The table lists the lattice parameter b, longitudinal speed of sound and lattice parameter c of 8 crystals of space group I2_12_12_1 that contain phosphorus, calculated with PBEsol in VASP.

```
crystal  b (Å)  longitudinal speed of sound (km/s)   c (Å)
ZnSiSbP   5.73                                5.22  11.240
MgGeAsP   5.91                                5.23  10.803
CdSiAsP   5.80                                5.16  10.745
ZnSiAsP   5.49                                6.00  10.696
BeGeAsP   5.28                                6.17  10.604
MgSiAsP   5.88                                6.00  10.342
CdAsP     7.54                                3.93   8.075
PNO       4.80                                6.69   7.039
```

Among these crystals, the longitudinal speed of sound reached its maximum of 6.69 km/s for PNO and its minimum of 3.93 km/s for CdAsP. The longitudinal speed of sound tended to be lower where the lattice parameter b was larger, with some exceptions. The trend was broken by MgGeAsP and CdSiAsP: although the lattice parameter b was larger for MgGeAsP (5.91 Å) than for CdSiAsP (5.80 Å), the longitudinal speed of sound of MgGeAsP was higher, at 5.23 km/s against 5.16 km/s.